Calculations with the unnamed code at the PBE level yielded the minimum optical phonon frequency, mean nearest-neighbour distance and band gap reported below for 8 crystals of space group Imm2 that contain sulfur.

```
crystal    min. optical phonon at Γ (cm⁻¹)  mean nearest-neighbour distance (Å)  band gap (eV)
InAsTeS2                            -155.4                               2.4890            0.3
InSbTeS2                            -139.4                               2.5886            0.3
ScSbTeS2                             -68.3                               2.6483            0.6
ScInTeS2                              24.4                               2.5411            1.6
HfPtSe2S2                             32.7                               2.4845            0.4
ZnCd4S5                               42.7                               2.4828            1.1
Zn5TeSe3S                             46.5                               2.4769            1.0
ZnCd2S3                               53.2                               2.4290            1.2
```

- Of all entries, ZnCd2S3 shows the highest minimum optical phonon frequency, 53.2 cm⁻¹, and InAsTeS2 the lowest, -155.4 cm⁻¹.
- Across the table, the mean nearest-neighbour distance generally runs opposite to the minimum optical phonon frequency: where the minimum optical phonon frequency is higher, the mean nearest-neighbour distance is usually smaller.
- For ScSbTeS2 and InAsTeS2 the tendency does not hold. With -68.3 cm⁻¹, the minimum optical phonon frequency of ScSbTeS2 is higher than the -155.4 cm⁻¹ of InAsTeS2, yet its mean nearest-neighbour distance, 2.6483 Å, is larger than 2.4890 Å.
- The 3 crystals that contain indium have a mean minimum optical phonon frequency of -90.1 cm⁻¹, while the remaining ones average 21.4 cm⁻¹.

In the phonon frequencies listed in this table, negative values denote imaginary frequencies, which indicate that the structure is not stable in this form. The present calculations say nothing about whether all of these crystals can be made, and some have so far been described only on paper.